For 8 crystals of three elements I calculated the minimum direct gaps with PBEsol+D3(BJ), using Quantum ESPRESSO. The results are in the table below. Structure relaxation was done earlier with PBE+D3(BJ), and I kept those structures here. The mean atomic mass column comes from the chemical formula alone.

| crystal | structure | minimum direct gap (eV) | mean atomic mass (u) |
|---|---|---|---|
| AlB3N4 | Pmm2 | 2.746 | 14.43 |
| CaH2O2 | P-3m1 | 4.161 | 14.82 |
| AlBN2 | P-3m1 | 2.140 | 16.45 |
| CdH2O2 | P-3m1 | 1.906 | 29.28 |
| SbAsF6 | Pm | 4.985 | 38.83 |
| GaInS2 | P-6m2 | 0.920 | 62.17 |
| GaInSe2 | P-6m2 | 0.381 | 85.62 |
| Ag4I3Cl | P3m1 | 0.982 | 105.95 |

I see a general tendency for a higher mean atomic mass to go with a smaller minimum direct gap. One case against the trend: for SbAsF6 the mean atomic mass is 38.83 u and the minimum direct gap is 4.985 eV, for AlB3N4 the mean atomic mass is 14.43 u and the minimum direct gap is 2.746 eV. The higher mean atomic mass here comes with the larger minimum direct gap. Of all entries, SbAsF6 has the largest minimum direct gap, at 4.985 eV, and GaInSe2 has the smallest, at 0.381 eV.